Listed here are 8 films that contain iodine together with their ionisation energy, electron affinity and band gap, each obtained from an HSE06@PBE calculation in GPAW 26.7.0. The calculations start from structures that had been relaxed beforehand with PBEsol.

| crystal | crystal structure | film | ionisation energy (eV) | electron affinity (eV) | band gap (eV) |
|---|---|---|---|---|---|
| BaSrPI(11-20) | R3m | 6.9 Å | 3.46 | 2.059 | 1.405 |
| Li3Ag2I5(001) | – | 15 Å, Ag at the surface | 5.68 | 3.770 | 1.905 |
| Mg2AsI(11-20) | R3m | 8.8 Å | 5.57 | 3.467 | 2.101 |
| Cs2ZrI6(111) | Fm-3m | 13.3 Å | 6.16 | 3.083 | 3.076 |
| LiI(110) | rock salt | 6.3 Å | 6.09 | 1.986 | 4.104 |
| NaI(110) | – | 11 Å, Na at the surface | 6.20 | 2.097 | 4.105 |
| Cs3I2Br(110) | P4/mmm | 12.5 Å | 5.74 | 1.147 | 4.590 |
| KI(001) | rock salt | 14.0 Å | 6.38 | 1.438 | 4.943 |

At 4.943 eV, the band gap of KI(001) is the largest listed here. The smallest value, 1.405 eV, is that of BaSrPI(11-20). Where the ionisation energy is higher, the band gap is mostly larger as well. For Cs2ZrI6(111) (ionisation energy 6.16 eV, band gap 3.076 eV) and Cs3I2Br(110) (ionisation energy 5.74 eV, band gap 4.590 eV), the tendency fails: the higher ionisation energy belongs to Cs2ZrI6(111), yet its band gap is smaller. With ionisation energies of 5.68 eV and 5.74 eV, Li3Ag2I5(001) and Cs3I2Br(110) are almost alike in this respect, yet their band gaps of 1.905 eV and 4.590 eV are clearly apart.